**Density, mean nearest-neighbour distance and formation energy for a set of crystals of space group Amm2 that contain arsenic**

The table lists the density, mean nearest-neighbour distance and formation energy of 9 crystals of space group Amm2 that contain arsenic, calculated with PET-OMat-S in UPET. The calculations leave open whether each of these crystals can be made. Some have so far only been described on paper.

| crystal | density (g/cm³) | mean nearest-neighbour distance (Å) | formation energy (eV/atom) |
|---|---|---|---|
| In4SbAs3 | 5.3 | 2.7041 | -0.189 |
| Al3GaSb3As | 4.3 | 2.6017 | -0.187 |
| Ga3InSbAs3 | 5.2 | 2.5665 | -0.203 |
| Ga3InAs4 | 5.1 | 2.5141 | -0.287 |
| AlGa2InAs4 | 4.8 | 2.5081 | -0.324 |
| Al3GaSbAs2P | 3.9 | 2.4624 | -0.372 |
| Al4As3P | 3.3 | 2.4366 | -0.512 |
| Al3BAs4 | 3.9 | 2.2960 | -0.216 |
| Al4AsN3 | 3.5 | 1.9861 | -0.831 |

Crystals with a higher formation energy mostly have a larger mean nearest-neighbour distance as well. Al3BAs4 and AlGa2InAs4 run against this tendency. Al3BAs4 has the higher formation energy, -0.216 eV/atom against -0.324 eV/atom, but its mean nearest-neighbour distance, 2.2960 Å, is smaller than the 2.5081 Å of AlGa2InAs4. The formation energy ranges from -0.831 eV/atom for Al4AsN3 to -0.187 eV/atom for Al3GaSb3As.